**Bulk modulus, density and elastic constant C11 for crystals that contain oxygen: calculated values**

For 10 crystals that contain oxygen, we calculated bulk modulus, density and elastic constant C11 with r2SCAN as implemented in the unnamed plane-wave code, and the results are collected below.

| crystal | structure | bulk modulus (GPa) | density (g/cm³) | C11 (GPa) |
|---|---|---|---|---|
| TaO | Pm-3m | 282.89 | 13.16 | 606 |
| CaSn2PbO6 | P4/mmm | 171.18 | 7.28 | 321 |
| ZnIn2O4 | spinel | 157.03 | 6.71 | 224 |
| AlRuO3 | cubic perovskite | 213.99 | 5.93 | 365 |
| TiRuO4 | P-42_1m | 258.14 | 5.65 | 326 |
| YAlO3 | cubic perovskite | 221.74 | 5.45 | 409 |
| CaNbO3 | cubic perovskite | 193.57 | 4.71 | 386 |
| TcO3 | ReO3 type | 235.68 | 4.66 | 596 |
| K3NaS2O8 | P-3m1 | 38.27 | 2.73 | 73 |
| SiO2 | P3_221 | 38.16 | 2.64 | 86 |

The elastic constant C11 and the bulk modulus move in the same direction for most of these crystals, with a higher elastic constant C11 generally meaning a higher bulk modulus. The tendency does not hold for YAlO3 and TiRuO4. The elastic constant C11 is 409 GPa for YAlO3 and 326 GPa for TiRuO4, while the bulk modulus is 221.74 GPa and 258.14 GPa respectively, so the bulk modulus of YAlO3 is lower. Looking at the bulk modulus, TaO sits at the top with 282.89 GPa, while SiO2 is at the bottom with 38.16 GPa.